The table below lists the mean nearest-neighbour distance, band gap and density of 15 crystals that contain oxygen, calculated with SCAN in VASP 6.6.1. Mean atomic mass in the table comes from the chemical formula, not from the calculations.

```
crystal,mean nearest-neighbour distance (Å),band gap (eV),density (g/cm³),mean atomic mass (u)
BeO (wurtzite),1.6406,8.600,3.044,12.51
MnCO3 (R-3c),1.4661,2.863,3.766,22.99
CaCuO2 (P4/mmm),2.0605,0.000,4.833,33.91
ZrSO (P2_13),2.2521,2.855,4.952,46.43
TiO (C2/m),2.0398,0.000,4.957,31.93
SiGeSn2O8 (Pmmm),1.8994,1.776,6.207,38.84
ZrO2 (fluorite),2.2020,3.874,6.223,41.07
Ga2O3 (R-3c),1.9298,3.400,6.434,37.49
Sr2TiPbO6 (Fm-3m),2.1495,2.084,6.461,52.63
LaAlO3 (cubic perovskite),2.0458,4.024,6.584,42.78
BaSnO3 (Imma),2.2363,1.477,7.163,60.81
Ag2O (Pn-3m),2.0502,0.243,7.250,77.25
HfSO (P2_13),2.2198,3.258,8.367,75.52
ZrHf2NbO8 (Pmm2),2.0421,0.000,8.508,55.76
HfTiPb2O6 (P4mm),2.0365,2.755,9.194,73.68
```

Across these crystals, band gap shows no clear dependence on mean atomic mass.

As a caveat, a calculation of this type cannot confirm that all of these crystals can be made. Some are known only on paper.